### The density of states near the Fermi level and maximum atomic spin moment of films that contain cobalt

The table brings together 14 films that contain cobalt and their density of states near the Fermi level and maximum atomic spin moment, every figure the result of a calculation with PBE, run in GPAW. Before any of these values were calculated, the structures were relaxed using PBEsol.

| crystal | crystal structure | film | DOS within 0.2 eV of the Fermi level (states/eV per atom) | max. spin moment of an atom (μB) |
|---|---|---|---|---|
| Al2CoCu(110) | P4/mmm | 4.0 Å | 0.65 | 0.608 |
| Al2Co3Cu3(10-10) | R-3m | 4.7 Å | 0.76 | 1.373 |
| Al2CoCu3(11-20) | R-3m | 3.9 Å | 0.81 | 1.226 |
| InFeCo2(110) | Heusler | 6.2 Å | 0.92 | 2.731 |
| FeCo2Pt(001) | – | 9 Å, Fe at the surface | 0.97 | 2.855 |
| AlFeCo2(110) | Heusler | 4.0 Å | 0.98 | 2.558 |
| Co3Ag(100) | Pmmn | 6.2 Å | 1.00 | 1.780 |
| CoPd(0001) | – | 8 Å, Pd at the surface | 1.00 | 1.759 |
| Co3CuPd2(11-20) | – | 8 Å, Cu at the surface | 1.03 | 1.900 |
| CoCuPt(11-20) | P3m1 | 6.6 Å | 1.04 | 1.922 |
| CoNi(0001) | – | 8 Å, Ni at the surface | 1.05 | 1.696 |
| TiCo3(111) | Cu3Au type | 6.1 Å | 1.12 | 1.232 |
| Co3Pd2Pt(11-20) | – | 8 Å, Pt at the surface | 1.25 | 1.998 |
| CoPt(110) | P4/mmm | 5.6 Å | 1.55 | 2.041 |

Knowing the density of states near the Fermi level of a crystal in this table tells one little about its maximum atomic spin moment. No crystal in the table has a maximum atomic spin moment above that of FeCo2Pt(001), which comes to 2.855 μB, and none falls below that of Al2CoCu(110), at 0.608 μB. The 3 crystals that contain iron have a mean maximum atomic spin moment of 2.715 μB, against 1.594 μB for the rest.